Density of states near the Fermi level and distance to the site's neighbours across point defects in crystals that contain tin

For 17 point defects in crystals that contain tin, density of states near the Fermi level and distance to the site's neighbours were calculated with PBEsol in the unnamed plane-wave code and are tabulated below.

```json
[
  {"crystal": "Si7Ge2SnC6", "crystal structure": "Pm", "defect": "14.3% Fe", "DOS within 0.4 eV of the Fermi level (states/eV per atom)": 0.21, "mean distance to neighbours (Å)": 1.930},
  {"crystal": "SiSn", "crystal structure": "Cm", "defect": "As-doped, cell of 32 atoms", "DOS within 0.4 eV of the Fermi level (states/eV per atom)": 0.21, "mean distance to neighbours (Å)": 2.535},
  {"crystal": "Si4Sn3", "crystal structure": "R3m", "defect": "12.5% Al", "DOS within 0.4 eV of the Fermi level (states/eV per atom)": 0.22, "mean distance to neighbours (Å)": 2.610},
  {"crystal": "Ge2Sn", "crystal structure": "P3m1", "defect": "In-doped, cell of 24 atoms", "DOS within 0.4 eV of the Fermi level (states/eV per atom)": 0.15, "mean distance to neighbours (Å)": 2.619},
  {"crystal": "CuSn", "crystal structure": "NiAs type", "defect": "12.5% In", "DOS within 0.4 eV of the Fermi level (states/eV per atom)": 0.34, "mean distance to neighbours (Å)": 2.698},
  {"crystal": "Cu3Sn", "crystal structure": "P6_3/mmc", "defect": "16.7% Mn", "DOS within 0.4 eV of the Fermi level (states/eV per atom)": 0.44, "mean distance to neighbours (Å)": 2.704},
  {"crystal": "Ni3Sn3Bi", "crystal structure": "Cm", "defect": "16.7% Cu", "DOS within 0.4 eV of the Fermi level (states/eV per atom)": 0.43, "mean distance to neighbours (Å)": 2.718},
  {"crystal": "SiGe4Sn2Pb", "crystal structure": "Pm", "defect": "25% Bi", "DOS within 0.4 eV of the Fermi level (states/eV per atom)": 0.28, "mean distance to neighbours (Å)": 2.759},
  {"crystal": "SnP", "crystal structure": "rock salt", "defect": "Sb-doped, cell of 32 atoms", "DOS within 0.4 eV of the Fermi level (states/eV per atom)": 0.33, "mean distance to neighbours (Å)": 2.760},
  {"crystal": "CuAu5Sn6", "crystal structure": "C2/m", "defect": "Cd-doped, cell of 36 atoms", "DOS within 0.4 eV of the Fermi level (states/eV per atom)": 0.39, "mean distance to neighbours (Å)": 2.881},
  {"crystal": "Ge2Sn3", "crystal structure": "R-3m", "defect": "Bi-doped, cell of 30 atoms", "DOS within 0.4 eV of the Fermi level (states/eV per atom)": 0.22, "mean distance to neighbours (Å)": 2.890},
  {"crystal": "CuAg2Sn", "crystal structure": "Pmm2", "defect": "12.5% Au", "DOS within 0.4 eV of the Fermi level (states/eV per atom)": 0.26, "mean distance to neighbours (Å)": 2.926},
  {"crystal": "AuSn", "crystal structure": "NiAs type", "defect": "Na-doped, cell of 32 atoms", "DOS within 0.4 eV of the Fermi level (states/eV per atom)": 0.34, "mean distance to neighbours (Å)": 2.959},
  {"crystal": "Ti2SnC", "crystal structure": "P6_3/mmc", "defect": "Sb-doped, +1.6% biaxial strain in the (0001) plane, cell of 32 atoms", "DOS within 0.4 eV of the Fermi level (states/eV per atom)": 0.51, "mean distance to neighbours (Å)": 3.055},
  {"crystal": "Nb4Sn3", "crystal structure": "I4/mmm", "defect": "Al-doped, cell of 35 atoms", "DOS within 0.4 eV of the Fermi level (states/eV per atom)": 0.56, "mean distance to neighbours (Å)": 3.120},
  {"crystal": "Zr2Hf3Sn", "crystal structure": "Pmm2", "defect": "Na-doped, cell of 24 atoms", "DOS within 0.4 eV of the Fermi level (states/eV per atom)": 0.95, "mean distance to neighbours (Å)": 3.143},
  {"crystal": "Na3Sn", "crystal structure": "I4/mmm", "defect": "Pb-doped, cell of 32 atoms", "DOS within 0.4 eV of the Fermi level (states/eV per atom)": 0.37, "mean distance to neighbours (Å)": 3.415}
]
```

Among these crystals, Pb-doped Na3Sn shows the largest distance to the site's neighbours and Si7Ge2SnC6 with 14.3% Fe the smallest, with 3.415 Å and 1.930 Å. A larger distance to the site's neighbours tends to go with a higher density of states near the Fermi level. One departure: CuAg2Sn with 12.5% Au exceeds Cu3Sn with 16.7% Mn in distance to the site's neighbours (2.926 Å against 2.704 Å), while its density of states near the Fermi level of 0.26 states/eV per atom is lower than the 0.44 states/eV per atom of Cu3Sn with 16.7% Mn. A mean distance to the site's neighbours of 2.458 Å holds for the 4 crystals that contain silicon, compared with 2.914 Å for the others. Al-doped Nb4Sn3 and Na-doped Zr2Hf3Sn match closely in distance to the site's neighbours, at 3.120 Å and 3.143 Å, yet their densities of states near the Fermi level are 0.56 states/eV per atom and 0.95 states/eV per atom.